This page collects calculated formation energies for 7 crystals that contain boron. The calculations were carried out in VASP at the PBE+D3(BJ) level. The mean atomic mass is not a calculated result but follows from the formula.

| crystal | structure | mean atomic mass (u) | formation energy (eV/atom) |
|---|---|---|---|
| AlB2AsN4 | P3m1 | 22 | -0.276 |
| InB5N6 | R32 | 21 | -0.717 |
| YB3As2N6 | P3m1 | 30 | 0.042 |
| AlB6P7 | Fmm2 | 22 | 0.092 |
| B8P3N5 | P3m1 | 16 | -0.381 |
| AlB5Sb6 | P-62m | 68 | 0.891 |
| ScBN2 | Cm | 21 | -0.803 |

Of all crystals in the table, ScBN2 has the lowest formation energy (-0.803 eV/atom) and AlB5Sb6 the highest (0.891 eV/atom). A tendency can be seen for the formation energy to be higher in crystals whose mean atomic mass is higher. ScBN2 and B8P3N5 go against this. Although the mean atomic mass of ScBN2 (21 u) is higher than that of B8P3N5 (16 u), a lower formation energy is obtained for ScBN2: -0.803 eV/atom against -0.381 eV/atom. The 3 crystals that contain aluminium have a mean formation energy of 0.236 eV/atom, the others one of -0.465 eV/atom.